**Calculated elastic constant C12, transverse speed of sound and elastic constant C33 of crystals of space group P4/mmm**

The table lists the elastic constant C12, transverse speed of sound and elastic constant C33 of 11 crystals of space group P4/mmm, calculated with SevenNet-0 in SevenNet 0.13.0.

| crystal | C12 (GPa) | transverse speed of sound (km/s) | C33 (GPa) |
|---|---|---|---|
| SrCaTi2O6 | 104 | 4.7 | 312.0 |
| YScN2 | 121 | 4.4 | 314.9 |
| BaNaTi2O6 | 110 | 4.0 | 262.8 |
| ScTaCo2 | 130 | 1.8 | 229.0 |
| BaNaTa2O6 | 148 | 3.4 | 341.9 |
| BaHf2SnO6 | 107 | 3.2 | 313.6 |
| Sc3AlN4 | 132 | 5.4 | 353.3 |
| Sr2HfTaO6 | 84 | 3.1 | 308.7 |
| TiSnSO2 | 129 | 3.5 | 129.2 |
| SnPb3Te4 | 41 | 1.7 | 100.1 |
| Ti2CN | 196 | 5.6 | 539.0 |

On the whole, the transverse speed of sound and the elastic constant C33 rise together: where the transverse speed of sound is higher, the elastic constant C33 is mostly higher too. An exception can be seen in SrCaTi2O6 and BaNaTa2O6. With a transverse speed of sound of 4.7 km/s against 3.4 km/s, SrCaTi2O6 has the higher transverse speed of sound, and still its elastic constant C33 is lower: 312.0 GPa against 341.9 GPa for BaNaTa2O6. Another case is BaNaTi2O6 against BaHf2SnO6. With 4.0 km/s, BaNaTi2O6 has a higher transverse speed of sound than BaHf2SnO6, which has 3.2 km/s. Even so, the elastic constant C33 of BaNaTi2O6, 262.8 GPa, is lower than that of BaHf2SnO6, 313.6 GPa. The 3 crystals that contain nitrogen have a mean transverse speed of sound of 5.1 km/s. For the others, the mean is 3.2 km/s.